Density of states near the Fermi level and work function for films with (001) faces

For each of 9 films with (001) faces, the table gives density of states near the Fermi level and work function. These are WC results obtained with SIESTA. The calculations use structures relaxed earlier with PBEsol.

<table>
<tr><th>crystal</th><th>crystal structure</th><th>film</th><th>DOS within 0.2 eV of the Fermi level (states/eV per atom)</th><th>work function (eV)</th></tr>
<tr><td>Nb3W3Si8As4(001)</td><td>–</td><td>12 Å, As at the surface</td><td>0.451</td><td>4.732</td></tr>
<tr><td>LuBi(001)</td><td>rock salt</td><td>9.2 Å</td><td>0.153</td><td>3.750</td></tr>
<tr><td>AlMoB(001)</td><td>Cmcm</td><td>7.7 Å</td><td>0.500</td><td>4.210</td></tr>
<tr><td>Al3Fe2(001)</td><td>I4/mmm</td><td>14.2 Å</td><td>0.826</td><td>3.085</td></tr>
<tr><td>Fe2CoPt(001)</td><td>Cmcm</td><td>6.1 Å</td><td>0.805</td><td>4.750</td></tr>
<tr><td>TaW2(001)</td><td>Fmmm</td><td>6.8 Å</td><td>0.884</td><td>4.652</td></tr>
<tr><td>Nb5Se2S2(001)</td><td>C2/m</td><td>20.8 Å</td><td>0.567</td><td>3.407</td></tr>
<tr><td>TiSi(001)</td><td>Pnma</td><td>7.4 Å</td><td>1.033</td><td>3.818</td></tr>
<tr><td>MnS2(001)</td><td>Pa-3</td><td>10.9 Å</td><td>0.717</td><td>4.843</td></tr>
</table>

The data show no clear dependence of work function on density of states near the Fermi level. TiSi(001) has the highest density of states near the Fermi level in the table (1.033 states/eV per atom), LuBi(001) the lowest (0.153 states/eV per atom).